### Volume per atom and minimum direct gap: calculated values for crystals of space group Cmmm

This table gives calculated values of the volume per atom and minimum direct gap for 7 crystals of space group Cmmm, obtained with r2SCAN+rVV10 in VASP 6.6.1. The mean atomic mass is not a calculated result. It follows directly from the chemical formula.

\begin{tabular}{lrrr}
\hline
crystal & volume per atom (Å³) & minimum direct gap (eV) & mean atomic mass (u) \\
\hline
Sc3AlN4 & 10.7 & 0.6 & 27 \\
Sc2InBN4 & 10.7 & 1.0 & 34 \\
Mg3ZnO4 & 9.3 & 4.3 & 25 \\
Sc3InN4 & 11.7 & 1.1 & 38 \\
Ta2O5 & 13.8 & 3.3 & 63 \\
Zr2TiPb3O9 & 13.6 & 2.9 & 66 \\
Sc3GaN4 & 11.0 & 0.9 & 33 \\
\hline
\end{tabular}

Knowing the mean atomic mass of a crystal in this table does not allow a useful estimate of its minimum direct gap. The members of the series Sc3AlN4 0.6 eV, Sc3GaN4 0.9 eV, Sc3InN4 1.1 eV differ in a single element, taken from successive periods of one group. The minimum direct gap grows from each member to the next.